## Computed distance to the site's neighbours and change in volume per atom for ruthenium-doped crystals

Here we compare 10 ruthenium-doped crystals by their distance to the site's neighbours and change in volume per atom. Every value comes from a SevenNet-0 calculation in SevenNet.

| crystal | crystal structure | defect | mean distance to neighbours (Å) | change in volume (%) |
|---|---|---|---|---|
| NiPt3 | Cu3Au type | Ru-doped, cell of 32 atoms | 2.78 | 0.53 |
| Lu2AgIrBi2 | R3m | Ru-doped, cell of 24 atoms | 2.85 | −0.25 |
| Ir5Sn7 | I4mm | Ru-doped, cell of 36 atoms | 2.77 | −0.04 |
| AlIn4P5 | R3m | Ru-doped, cell of 30 atoms | 2.28 | −2.33 |
| Mo | bcc | Ru-doped, cell of 32 atoms | 2.72 | −0.31 |
| CoNiPdSi6 | P3m1 | Ru-doped, cell of 36 atoms | 2.41 | 1.30 |
| FeCo3B2 | Fmm2 | Ru-doped, cell of 36 atoms | 2.53 | 1.59 |
| ZrV2 | cubic Laves | Ru-doped, cell of 24 atoms | 2.62 | 0.38 |
| Os | hcp | Ru-doped, cell of 36 atoms | 2.75 | 0.06 |
| Fe2B | I4/mcm | Ru-doped, cell of 24 atoms | 2.53 | 1.02 |

The distance to the site's neighbours and the change in volume per atom show no clear relation in this table. Ru-doped Lu2AgIrBi2 has the largest distance to the site's neighbours in the table, 2.85 Å, while Ru-doped AlIn4P5 has the smallest, 2.28 Å.